The table lists the formation energy, band gap and mean nearest-neighbour distance of 8 crystals of space group R3 that contain tellurium, calculated with PBEsol in the unnamed plane-wave code. The mean atomic mass is not a result of the calculations but follows from the formula.

```
crystal,formation energy (eV/atom),band gap (eV),mean atomic mass (u),mean nearest-neighbour distance (Å)
Ti3Ag2P6TeO24,-2.2249,2.1,29.35,1.64
Zn3TeO6,-1.3120,1.2,41.97,1.97
Ti3CuAgP6TeO24,-2.2078,0.8,28.12,1.63
Ti3Cu2P6TeO24,-2.2018,0.6,26.89,1.62
TiNiBi2Te6,-0.1793,0.0,129.01,2.75
Pt3TeO6,-0.2562,0.0,80.88,2.03
Fe3TeO6,-1.0847,0.0,39.11,1.98
Pd4Te7Se,-0.3228,0.0,116.49,2.68
```

- Crystals with a larger band gap tend to have a lower formation energy, though not without exceptions.
- One departure from this is found for Zn3TeO6 compared with Ti3CuAgP6TeO24. The band gap is larger for Zn3TeO6 (1.2 eV against 0.8 eV), but the formation energy is higher (-1.3120 eV/atom against -2.2078 eV/atom).
- Averaged over the 3 crystals that contain phosphorus, the band gap is 1.2 eV. For the remaining crystals the average is 0.2 eV.

It should be kept in mind that some of these crystals are known only from calculations. Whether all of them can be made is not shown here.